Results for arsenic-doped crystals: density of states near the Fermi level, change in volume per atom and distance to the site's neighbours

The density of states near the Fermi level, change in volume per atom and distance to the site's neighbours of 13 arsenic-doped crystals were obtained from PBEsol calculations performed with the unnamed code and are collected in the table.

```
crystal,crystal structure,defect,DOS within 0.4 eV of the Fermi level (states/eV per atom),change in volume (%),mean distance to neighbours (Å)
Ti3Ta2Si3,Ama2,"As-doped, cell of 32 atoms",0.77,0.24,2.75
Ba5Ga5Sn,P-6m2,"As-doped, cell of 44 atoms",0.39,-1.16,3.34
W3Si5Ge,Fmm2,"As-doped, cell of 27 atoms",0.18,0.90,2.66
Si3Ge4C3,R3m,"As-doped, cell of 30 atoms",0.21,2.13,2.14
Ti3SiC2,P6_3/mmc,"As-doped, cell of 48 atoms",0.31,0.14,2.68
NiPt5SiGe3,Amm2,"As-doped, cell of 30 atoms",0.40,0.26,2.55
Mn2IrGe,F-43m,"As-doped, cell of 32 atoms",0.71,0.20,2.51
CoNi2Si6,Immm,"As-doped, cell of 36 atoms",0.20,1.30,2.36
ZrTiSn2,Pmn2_1,"As-doped, cell of 32 atoms",0.56,-1.05,2.88
Si3C,Pm,"As-doped, cell of 24 atoms",0.17,3.19,2.22
Ge3Sn5,P-43m,"As-doped, cell of 32 atoms",0.14,0.73,2.72
Hf8CN4,R-3m,"As-doped, cell of 26 atoms",0.43,4.38,2.45
FeGe2,I4/mcm,"As-doped, cell of 24 atoms",0.60,0.17,2.87
```

Crystals with a larger change in volume per atom tend to have a smaller distance to the site's neighbours. As-doped Ge3Sn5 goes against this: its change in volume per atom is larger than that of As-doped Mn2IrGe (0.73 % against 0.20 %), yet its distance to the site's neighbours is larger (2.72 Å against 2.51 Å).

An exception is likewise recorded for As-doped Ti3Ta2Si3 relative to As-doped Ti3SiC2. The larger change in volume per atom belongs to As-doped Ti3Ta2Si3, at 0.24 % against 0.14 %, yet a distance to the site's neighbours of 2.75 Å is obtained for As-doped Ti3Ta2Si3, which is larger than the 2.68 Å of As-doped Ti3SiC2. A mean change in volume per atom of 2.46 % is obtained for the 4 crystals that contain carbon, compared with 0.18 % for the rest.